Calculated with PBE in FLEUR MaX-R8.1, the maximum atomic spin moments of 10 crystals of four elements are collected in the table below. Prior to the calculations, each structure was relaxed with PBEsol. The column for mean atomic mass follows from each formula and is not an output of the calculations.

```
crystal      structure  mean atomic mass (u)  max. spin moment of an atom (μB)
CoNi2Cu2Pt        P3m1                    83                              1.72
MnFeNi9Pt         P4mm                    70                              3.14
Ba2ZrRuO6        Fm-3m                    56                              1.23
CsRbMnH6         F-43m                    31                              2.90
EuReBiSb        I4/mmm                   167                              6.66
Nd2GaAu2Bi       P-6m2                   160                              3.38
ScAl2FeO6        P-3m1                    25                              4.09
HfVCoSi2         I-4m2                    69                              0.80
Mn3Ga2Co6Sn      P-3m1                    65                              2.76
Co3Cu2AgSn2       Pmm2                    81                              1.29
```

At the top of the maximum atomic spin moment range sits EuReBiSb with 6.66 μB. At the bottom is HfVCoSi2 with 0.80 μB. Across these crystals, maximum atomic spin moment shows no clear dependence on mean atomic mass. Mean maximum atomic spin moment: 1.64 μB for the 4 crystals that contain cobalt, 3.57 μB for all others.